Calculations with PBEsol in the unnamed plane-wave code give the substitution energy, change in volume per atom and distance to the site's neighbours listed below for 12 indium-doped crystals that contain germanium.

\begin{tabular}{lrrrrr}
\hline
crystal & crystal structure & defect & substitution energy (eV) & change in volume (\%) & mean distance to neighbours (Å) \\
\hline
GeO2 & Pbcn & In-doped, cell of 24 atoms & 2.7 & 5.0 & 2.10 \\
ZrGeO4 & P4/nbm & In-doped, cell of 24 atoms & 2.7 & 4.0 & 2.04 \\
ZnGeO3 & Pnma & In-doped, cell of 40 atoms & 2.5 & 3.1 & 2.11 \\
Ni2SiGe & P2\_1/m & In-doped, cell of 32 atoms & 1.3 & 2.3 & 2.52 \\
Mg2Zn2SiGeS8 & C2/m & In-doped, cell of 28 atoms & -0.2 & 2.2 & 2.58 \\
Si3Ge4 & Imm2 & In-doped, cell of 28 atoms & 0.8 & 2.0 & 2.58 \\
BaPdSiGe2 & I4mm & In-doped, cell of 25 atoms & 0.4 & 1.7 & 2.72 \\
SiGe & zinc blende & In-doped, cell of 54 atoms & 1.0 & 1.1 & 2.55 \\
Si7Ge & R3 & In-doped, cell of 32 atoms & 0.6 & 1.1 & 2.60 \\
Pt2SiGe & Pm & In-doped, cell of 32 atoms & 0.0 & 1.0 & 2.76 \\
Si5Ge & P-3m1 & In-doped, cell of 48 atoms & 1.2 & 0.9 & 2.51 \\
Si5Ge6Sn & P3m1 & In-doped, cell of 48 atoms & 0.1 & -0.2 & 2.56 \\
\hline
\end{tabular}

Among the crystals listed, 3 contain oxygen. Their mean substitution energy is 2.6 eV, compared with 0.6 eV for the rest. On the whole, a larger distance to the site's neighbours goes together with a lower substitution energy in this table. The tendency does not hold for every pair. For In-doped BaPdSiGe2, the distance to the site's neighbours is larger than for In-doped Mg2Zn2SiGeS8 (2.72 Å and 2.58 Å), but the substitution energy is higher (0.4 eV and -0.2 eV). The defect energies are for neutral defects, with atoms exchanged with the pure elements.